# Films that contain selenium compared by surface energy, mean nearest-neighbour distance and maximum atomic spin moment

Calculations with PBEsol in the unnamed code give the surface energy, mean nearest-neighbour distance and maximum atomic spin moment of the 7 films that contain selenium collected in the table.

```json
[
  {"crystal": "Gd2SeO2(10-11)", "crystal structure": "P-3m1", "film": "6.0 Å", "surface energy (J/m²)": 1.47, "mean nearest-neighbour distance (Å)": 2.26, "max. spin moment of an atom (μB)": 6.756},
  {"crystal": "Sr2Fe2Se2OF2(100)", "crystal structure": "I4/mmm", "film": "6.0 Å", "surface energy (J/m²)": 0.79, "mean nearest-neighbour distance (Å)": 2.28, "max. spin moment of an atom (μB)": 3.052},
  {"crystal": "Ba2TiMnSe6(10-10)", "crystal structure": "P-3m1", "film": "12.0 Å", "surface energy (J/m²)": 0.27, "mean nearest-neighbour distance (Å)": 2.61, "max. spin moment of an atom (μB)": 2.681},
  {"crystal": "CsErSe4(100)", "crystal structure": "P4/nbm", "film": "6.1 Å", "surface energy (J/m²)": 0.43, "mean nearest-neighbour distance (Å)": 2.66, "max. spin moment of an atom (μB)": 2.643},
  {"crystal": "Pr2SeO2(11-20)", "crystal structure": "P-3m1", "film": "3.9 Å", "surface energy (J/m²)": 0.86, "mean nearest-neighbour distance (Å)": 2.31, "max. spin moment of an atom (μB)": 1.813},
  {"crystal": "ZrVSe4(010)", "crystal structure": "Pc", "film": "19.0 Å", "surface energy (J/m²)": 0.96, "mean nearest-neighbour distance (Å)": 2.51, "max. spin moment of an atom (μB)": 1.399},
  {"crystal": "CeYAg2Se4(100)", "crystal structure": "C2/m", "film": "18.5 Å", "surface energy (J/m²)": 0.21, "mean nearest-neighbour distance (Å)": 2.74, "max. spin moment of an atom (μB)": 0.937}
]
```

As a rule, though not always, the crystals whose surface energy is higher are those whose mean nearest-neighbour distance is smaller. Compare ZrVSe4(010) with Sr2Fe2Se2OF2(100). The surface energy of ZrVSe4(010) is 0.96 J/m², that of Sr2Fe2Se2OF2(100) 0.79 J/m², and yet the mean nearest-neighbour distance of ZrVSe4(010) (2.51 Å) is larger than that of Sr2Fe2Se2OF2(100) (2.28 Å). The 3 crystals that contain oxygen have a mean surface energy of 1.04 J/m², the others one of 0.47 J/m².